## Point defects in crystals that contain sulfur: maximum gap near the Fermi level and maximum atomic spin moment

The table below lists the maximum gap near the Fermi level and maximum atomic spin moment of 6 point defects in crystals that contain sulfur, all of which I calculated with PBE+D3 in SIESTA 5.4.2. The structures used here had been relaxed beforehand with PBEsol, not with the method of the calculations themselves.

```
crystal,crystal structure,defect,max. gap near the Fermi level (eV),max. spin moment of an atom (μB)
Zn2SeS,R3m,"Zn vacancy (next to 3 S and 1 Se), cell of 27 atoms",2.10,0.01
MgS,P6_3mc,"H interstitial, cell of 33 atoms",1.63,0.61
Na2S,Pnma,"Na vacancy (3-fold site), cell of 23 atoms",2.41,0.15
Na2PS3,C2/m,"P interstitial, cell of 37 atoms",0.96,0.60
AlAgS2,I-42d,"As-doped, cell of 32 atoms",1.54,0.44
Na6S2ClO8F,Fm-3m,"S vacancy, cell of 35 atoms",2.22,1.43
```

Of the crystals listed, the Na vacancy in Na2S has the largest maximum gap near the Fermi level, 2.41 eV, and the P interstitial in Na2PS3 the smallest, 0.96 eV. In this table the maximum gap near the Fermi level and the maximum atomic spin moment show no clear relation.